The table holds calculated band gaps for 10 crystals of space group Amm2 that contain oxygen. The method was PW91, and the program was GPAW. Structure relaxation was done earlier, with PBEsol. Unlike the other values, the mean atomic mass follows directly from the formula. With PW91, calculated band gaps usually come out smaller than measured ones. The calculations say nothing about whether each crystal can actually be made. Some of them exist only on paper.

```
crystal        mean atomic mass (u)  band gap (eV)
Ba3LaTaAl3O12                  50.2           0.00
Sr2HfTiO6                      49.8           2.68
KLaHf2O6                       63.1           3.58
MgZnCd2O4                      47.3           0.46
Zr2InTlO6                      59.8           2.80
Sr3LaTaAl3O12                  42.8           0.00
TiWO5                          44.5           0.00
Ca3LaTaAl3O12                  35.7           0.00
Sr2HfPbO6                      65.7           0.96
BaSrRu2O6                      52.3           0.00
```

Ba3LaTaAl3O12 and Sr2HfTiO6 have nearly the same mean atomic mass, 50.2 u and 49.8 u. Their band gap differs clearly: 0.00 eV against 2.68 eV. Sort the crystals by mean atomic mass. The band gap then mostly grows as well. So a higher mean atomic mass tends to mean a larger band gap. Not every pair follows the trend. Take BaSrRu2O6 and MgZnCd2O4, with a mean atomic mass of 52.3 u and 47.3 u. The band gap values are 0.00 eV and 0.46 eV. So the band gap of BaSrRu2O6 is smaller, against the trend. The mean band gap is 2.41 eV for the 3 crystals that contain hafnium. For the others it is 0.47 eV.